Listed here are 14 films that contain nitrogen together with their mean nearest-neighbour distance, ionisation energy, band gap and surface energy. The calculations used PBEsol as implemented in GPAW 26.7.0.

| crystal | crystal structure | film | mean nearest-neighbour distance (Å) | ionisation energy (eV) | band gap (eV) | surface energy (J/m²) |
|---|---|---|---|---|---|---|
| SiGeN2O(100) | P2_1 | 14.4 Å | 1.697 | 6.846 | 2.948 | 1.72 |
| Ge2N2O(110) | Cmc2_1 | 14.8 Å | 1.796 | 6.642 | 2.048 | 1.41 |
| BN(11-20) | wurtzite | 3.8 Å | 1.458 | 6.253 | 2.108 | 2.84 |
| ZnGeN2(010) | Pna2_1 | 6.4 Å | 1.854 | 6.030 | 1.581 | 1.80 |
| NaNO2(110) | Imm2 | 11.9 Å | 1.553 | 5.654 | 2.416 | 0.12 |
| InN(110) | zinc blende | 3.5 Å | 2.046 | 5.514 | 1.160 | 1.23 |
| YNbSN2(11-20) | P-6m2 | 7.3 Å | 2.119 | 5.506 | 0.687 | 0.91 |
| B2PN(11-20) | R3m | 5.8 Å | 1.573 | 5.367 | 1.085 | 0.19 |
| ZnSiN2(11-20) | R-3m | 5.6 Å | 1.832 | 5.346 | 1.096 | 1.73 |
| AlBN2(11-20) | P3m1 | 12.8 Å | 1.581 | 4.518 | 1.886 | 0.72 |
| AlBSbN(11-20) | P3m1 | 6.8 Å | 1.771 | 4.442 | 0.369 | 0.40 |
| Sc2InN3(110) | I4/mmm | 4.5 Å | 2.157 | 4.056 | 1.036 | 1.12 |
| YAlN2(11-20) | R-3m | 8.0 Å | 2.059 | 3.165 | 0.808 | 2.17 |
| Ca3AsN(001) | Pnma | 13.3 Å | 2.463 | 2.040 | 0.536 | 0.86 |

SiGeN2O(100) and Ca3AsN(001) mark the two ends of the range in ionisation energy, with 6.846 eV and 2.040 eV. Crystals with a larger band gap mostly have a higher ionisation energy as well. AlBN2(11-20) and YNbSN2(11-20) go against this: AlBN2(11-20) has the larger band gap of the two (1.886 eV against 0.687 eV), yet its ionisation energy is lower, 4.518 eV against 5.506 eV. Another case runs against the tendency. The band gap of NaNO2(110) (2.416 eV) is larger than that of Ge2N2O(110) (2.048 eV), whereas the ionisation energy of NaNO2(110) (5.654 eV) is lower than the ionisation energy of Ge2N2O(110) (6.642 eV). For the 3 entries that contain germanium, the mean ionisation energy comes to 6.506 eV, while the rest come to 4.715 eV.